For 7 crystals of space group R-3c that contain tin, the formation energy, lattice parameter c and mean nearest-neighbour distance were calculated with r2SCAN in the unnamed code and are given in the table.

```
crystal   formation energy (eV/atom)  c (Å)  mean nearest-neighbour distance (Å)
CuAg2Sn3                        0.10  16.13                                2.727
Ni2CuSn3                       -0.14  15.11                                2.544
CuPd2Sn3                       -0.32  16.12                                2.664
SrSnO3                         -2.48  13.90                                2.148
CuAu2Sn3                       -0.08  16.11                                2.701
BaSnO3                         -2.46  14.31                                2.237
Cu2AgSn3                        0.07  15.57                                2.623
```

A formation energy of 0.10 eV/atom is calculated for CuAg2Sn3, the highest value in the table. The lowest, -2.48 eV/atom, belongs to SrSnO3. Where the formation energy is higher, the mean nearest-neighbour distance is usually larger too. Ni2CuSn3 does not follow this tendency. Compared with CuPd2Sn3, it has the higher formation energy (-0.14 eV/atom against -0.32 eV/atom), but the smaller mean nearest-neighbour distance (2.544 Å against 2.664 Å).